### Calculated maximum atomic spin moment, gap between filled and empty levels and substitution energy for tellurium-doped crystals

The table lists maximum atomic spin moment, gap between filled and empty levels and substitution energy for 12 tellurium-doped crystals, calculated with r2SCAN in VASP.

| crystal | crystal structure | defect | max. spin moment of an atom (μB) | gap between filled and empty levels (eV) | substitution energy (eV) |
|---|---|---|---|---|---|
| Th2BrN2Cl | P2_1/m | Te-doped, cell of 24 atoms | 0.314 | 0.06 | 2.96 |
| GaN | wurtzite | Te-doped, cell of 36 atoms | 0.274 | 0.00 | 7.09 |
| SrHBr | P4/nmm | Te-doped, cell of 48 atoms | 0.379 | 0.74 | 3.15 |
| TlCl | Cmcm | Te-doped, cell of 24 atoms | 0.350 | 0.21 | 2.82 |
| CaCl2 | Pnnm | Te-doped, cell of 24 atoms | 0.474 | 1.15 | 3.59 |
| KBr | CsCl type | Te-doped, cell of 32 atoms | 0.414 | 0.00 | 3.42 |
| PbTiO3 | P4mm | Te-doped, cell of 40 atoms | 0.257 | 0.00 | 3.92 |
| BiSeI | Pnma | Te-doped, cell of 24 atoms | 0.444 | 0.59 | 1.65 |
| CsBa2PI2 | P-6m2 | Te-doped, cell of 24 atoms | 0.196 | 0.00 | 1.30 |
| Cs2IF | P4/mbm | Te-doped, cell of 32 atoms | 0.433 | 1.14 | 2.25 |
| Cs2AgBiBr6 | Fm-3m | Te-doped, cell of 30 atoms | 0.448 | 0.00 | 2.49 |
| Na3ClO | Pm-3m | Te-doped, cell of 40 atoms | 0.165 | 0.00 | 2.90 |

Of all entries, Te-doped GaN has the highest substitution energy, 7.09 eV, and Te-doped CsBa2PI2 the lowest, 1.30 eV. Gap between filled and empty levels and substitution energy do not follow each other in any evident way here. Splitting the table into the 3 crystals that contain iodine and the remainder gives mean substitution energies of 1.73 eV and 3.59 eV, respectively.

The defects are neutral. Their energies refer to atoms exchanged with the pure elements.